Here are 8 crystals that contain tungsten. Their formation energy, mean nearest-neighbour distance and minimum direct gap were calculated with rVV10 in the unnamed code.

| crystal | formation energy (eV/atom) | mean nearest-neighbour distance (Å) | minimum direct gap (eV) |
|---|---|---|---|
| W2TeSe3 (Cm) | -0.3245 | 2.605 | 1.145 |
| WMoSe4 (P-6m2) | -0.5269 | 2.572 | 1.179 |
| WTeS (R3m) | -0.3724 | 2.562 | 1.425 |
| WMoTe4 (C2/m) | -0.0775 | 2.766 | 0.930 |
| WSeS (R3m) | -0.6723 | 2.488 | 1.633 |
| W2Mo3Se7S3 (Cm) | -0.6636 | 2.505 | 1.409 |
| W2TeS3 (P3m1) | -0.6107 | 2.502 | 0.876 |
| W2TeSe3 (C2/m) | -0.3225 | 2.605 | 1.129 |

Where the mean nearest-neighbour distance is larger, the formation energy is mostly higher as well. Compare WMoSe4 and WTeS: the mean nearest-neighbour distance of WMoSe4 is larger (2.572 Å against 2.562 Å), while its formation energy is lower (-0.5269 eV/atom against -0.3724 eV/atom).

At -0.0775 eV/atom, the formation energy of WMoTe4 is the highest here. The formation energy of WSeS, -0.6723 eV/atom, is the lowest. Split the table: the 5 crystals that contain tellurium average -0.3415 eV/atom in formation energy, the others -0.6209 eV/atom.